Using Quantum ESPRESSO 7.5 with PBE, we calculated the formation energy and mean nearest-neighbour distance of 10 crystals that contain niobium. Here are the numbers.

```
crystal,structure,formation energy (eV/atom),mean nearest-neighbour distance (Å)
NbRuPb2O6,P4/mmm,-1.5465,2.147
Sr3Ti2NbO9,P4/mmm,-3.0597,2.134
TaNb2P3,Immm,-0.5826,2.497
TaNbW2,C2/m,-0.0578,2.778
KLaNb2O6,P4/mmm,-2.7375,2.183
CsNbO3,P4mm,-2.4798,2.130
NbWC2,R-3m,-0.2019,2.199
TiTaNbN3,P3m1,-1.2180,2.164
TaNb2N3,P-6m2,-1.1647,2.232
TiNbAl2,I-4m2,-0.3386,2.746
```

The mean nearest-neighbour distance is largest for TaNbW2 (2.778 Å) and smallest for CsNbO3 (2.130 Å). On the whole, the formation energy goes up with the mean nearest-neighbour distance: where the mean nearest-neighbour distance is larger, the formation energy is mostly higher too. The trend does not hold for TaNb2P3 and NbWC2. The mean nearest-neighbour distance is 2.497 Å for TaNb2P3 and 2.199 Å for NbWC2, while the formation energy is -0.5826 eV/atom for TaNb2P3, which is lower than the -0.2019 eV/atom of NbWC2. KLaNb2O6 and TiTaNbN3 have nearly the same mean nearest-neighbour distance (2.183 Å and 2.164 Å), but clearly different formation energies: -2.7375 eV/atom for KLaNb2O6 and -1.2180 eV/atom for TiTaNbN3.

One limit to keep in mind: calculations of this kind do not show whether a crystal can be made, and some of these exist only on paper.